## A table of electron affinity, ionisation energy and band gap for sheets that contain tungsten

Here we have calculated the electron affinity, ionisation energy and band gap for 7 sheets that contain tungsten, using PBEsol as the method and VASP as the program, and collected the results in a table.

| crystal | electron affinity (eV) | ionisation energy (eV) | band gap (eV) |
|---|---|---|---|
| ZnWO4 | 4.1 | 7.7 | 3.543 |
| W3MoS8 | 3.9 | 5.8 | 1.853 |
| WMo3S8 | 4.1 | 5.9 | 1.798 |
| W3Te2S4 | 3.6 | 5.1 | 1.530 |
| W2MoTe4Se2 | 3.6 | 4.9 | 1.285 |
| W2MoO6 | 5.3 | 6.5 | 1.230 |
| WMoO4 | 5.4 | 6.5 | 1.163 |

There is a clear trend between the electron affinity and the ionisation energy. On the whole, the crystals with a larger electron affinity also show a higher ionisation energy. Not every pair follows the trend, however. W2MoO6 has a larger electron affinity than ZnWO4, with 5.3 eV compared with 4.1 eV, but its ionisation energy of 6.5 eV is lower than the 7.7 eV of ZnWO4. If we separate the crystals that contain oxygen from the others, we find a mean electron affinity of 4.9 eV for these 3 and 3.8 eV for the remaining ones.